Films that contain tantalum compared by density of states near the Fermi level and work function

The table below lists the density of states near the Fermi level and work function of 16 films that contain tantalum. I calculate all values with rev-vdW-DF2 in CP2K. The structures come from an earlier relaxation with PBE, not with the method used here.

```
crystal          crystal structure                    film  DOS within 0.2 eV of the Fermi level (states/eV per atom)  work function (eV)
TaSiC2(11-20)                  R3m                   4.8 Å                                                       0.29               4.679
ZrTa2C3(010)                  Pmmn                   4.6 Å                                                       0.36               3.523
TaNbAl6(010)                  C2/m                   9.6 Å                                                       0.45               4.655
TaMoN2(10-10)                P-3m1                   7.5 Å                                                       0.45               4.668
TaW2N3(11-20)                P-6m2                   5.8 Å                                                       0.47               4.774
Ta2NbV2C5(010)                Immm                   4.4 Å                                                       0.47               3.897
Ta2NbSi6(001)                 C222                  19.8 Å                                                       0.58               4.561
TaNb2N3(010)                  Amm2                   5.9 Å                                                       0.61               4.458
TiTaSi2(11-20)                R-3m                   3.6 Å                                                       0.65               4.632
TaNbN2(100)                   Imm2                   4.4 Å                                                       0.84               4.249
TiTaNb2Tc4(110)                  –  9 Å, Ti at the surface                                                       0.86               4.698
ZrTaNb2Tc4(110)                  –  9 Å, Zr at the surface                                                       0.95               4.630
TaNbAsP(010)                  Imm2                   5.2 Å                                                       0.97               4.663
TaWMo(11-20)                  P3m1                   6.8 Å                                                       0.98               5.026
Ta2Se(100)                  P4/nmm                   8.4 Å                                                       1.05               4.259
TiTa(110)                CsCl type                  11.6 Å                                                       1.82               4.771
```

Sorting by density of states near the Fermi level does not bring the work function into any clear order in this set. The mean work function is 4.033 eV among the crystals that contain carbon (there are 3) and 4.619 eV among the others. TaWMo(11-20) has the largest work function in the table, 5.026 eV, and ZrTa2C3(010) the smallest, 3.523 eV.